Computed density of states near the Fermi level and density for crystals of space group I-4m2 that contain arsenic

Below are 14 crystals of space group I-4m2 that contain arsenic with their density of states near the Fermi level and density, each calculated with r2SCAN using VASP.

\begin{tabular}{lrr}
\hline
crystal & DOS within 0.2 eV of the Fermi level (states/eV per atom) & density (g/cm³) \\
\hline
Al3AsN2 & 0.048 & 3.73 \\
GaSb2As2P & 0.281 & 4.97 \\
AlSb2As2N & 0.367 & 5.07 \\
Ga3As2N5 & 0.307 & 5.47 \\
In2BSbAs2 & 0.174 & 5.67 \\
SnAs2Se4 & 0.246 & 5.68 \\
SrMnCuAs2 & 0.228 & 5.73 \\
In2BSb2As & 0.058 & 5.75 \\
SrMnNiAs2 & 0.479 & 5.88 \\
AlIn2AsN2 & 0.091 & 5.90 \\
SrMnAgAs2 & 0.257 & 5.98 \\
SnAs2Te4 & 0.562 & 6.15 \\
Ga2InBi2As & 0.063 & 6.73 \\
SrMnAuAs2 & 0.255 & 7.37 \\
\hline
\end{tabular}

The density of states near the Fermi level and the density show no clear relation in this table. The mean density of states near the Fermi level is 0.097 states/eV per atom for the 4 crystals that contain indium and 0.303 states/eV per atom for all other entries.

SnAs2Te4 shows the highest density of states near the Fermi level in the table, at 0.562 states/eV per atom, while Al3AsN2 shows the lowest density of states near the Fermi level, at 0.048 states/eV per atom. In the series SrMnCuAs2 0.228 states/eV per atom, SrMnAgAs2 0.257 states/eV per atom, SrMnAuAs2 0.255 states/eV per atom, one element moves down its group of the periodic table, but the density of states near the Fermi level does not change in one direction throughout.